## A survey of crystals of four elements by calculated median optical transition energy, onset of strong absorption, effective electron mass and extinction coefficient at 589 nm

Calculations with TASK in VASP 6.6.1 supply the median optical transition energy, onset of strong absorption, effective electron mass and extinction coefficient at 589 nm of the 7 crystals of four elements gathered in the following table. Prior to the calculations, r2SCAN was used to relax the crystal structures.

| crystal | structure | median optical transition energy (eV) | onset of absorption above 10 per μm (eV) | electron mass (mₑ) | extinction coefficient at 589 nm |
|---|---|---|---|---|---|
| CuSiBiS | R3m | 4.000 | 2.00 | 0.209 | 0.63 |
| CuSiAsS | R3m | 5.072 | 2.38 | 0.268 | 0.39 |
| AlGa4In3As8 | Pm | 4.763 | 2.65 | 0.073 | 0.17 |
| AlGa4In3N8 | Pm | 8.207 | 3.60 | 0.168 | 0.16 |
| LuScC3N6 | Cm | 7.777 | 4.09 | 1.083 | 0.00 |
| Mg2Zn3TeS4 | R3m | 7.810 | 4.74 | 0.271 | 0.00 |
| ZrSnPb2O6 | P4/mmm | 7.603 | 4.81 | 0.329 | 0.00 |

Between CuSiBiS and ZrSnPb2O6 lies the full spread in onset of strong absorption, from 2.00 eV to 4.81 eV. As a rule, the extinction coefficient at 589 nm tends to be lower where the onset of strong absorption is higher.